# Crystals of space group P4/mmm: elastic constant C12, elastic constant C13 and elastic constant C33

The table lists elastic constant C12, elastic constant C13 and elastic constant C33 for 17 crystals of space group P4/mmm. I calculated all values with PBEsol in VASP.

| crystal | C12 (GPa) | C13 (GPa) | C33 (GPa) |
|---|---|---|---|
| NaInO | 26 | 22.52 | 234.10 |
| GaAlAs2 | 93 | 49.34 | 161.82 |
| NaTi2BiO6 | 104 | 135.33 | 329.78 |
| Sc5InN6 | 92 | 115.03 | 374.33 |
| FeNiSi4 | 107 | 157.19 | 240.01 |
| LaMgNO | 71 | 88.48 | 300.33 |
| HfSnPb2O6 | 94 | 98.60 | 329.23 |
| Mg5ZnS6 | 44 | 45.40 | 154.73 |
| AlPt5P | 236 | 178.14 | 386.60 |
| NbVC2 | 226 | 125.41 | 697.83 |
| NbRu | 217 | 208.34 | 351.66 |
| AlCdS2F | 87 | 36.46 | 239.60 |
| LuIn2Ge | 55 | 55.54 | 99.66 |
| TaNbAg2 | 83 | 148.82 | 213.67 |
| FePbO2 | 73 | 86.20 | 133.33 |
| K3Ta2NbO9 | 78 | 77.63 | 442.63 |
| LiAlO2 | 34 | 87.98 | 628.55 |

Where the elastic constant C13 is higher, the elastic constant C12 is mostly higher as well. One exception: LiAlO2 has a higher elastic constant C13 than AlCdS2F, 87.98 GPa against 36.46 GPa, but its elastic constant C12 is lower, 34 GPa against 87 GPa. Of all entries, AlPt5P has the highest elastic constant C12 (236 GPa) and NaInO the lowest (26 GPa). I split the table: 4 crystals contain niobium, with a mean elastic constant C12 of 151 GPa. The rest have a mean of 86 GPa.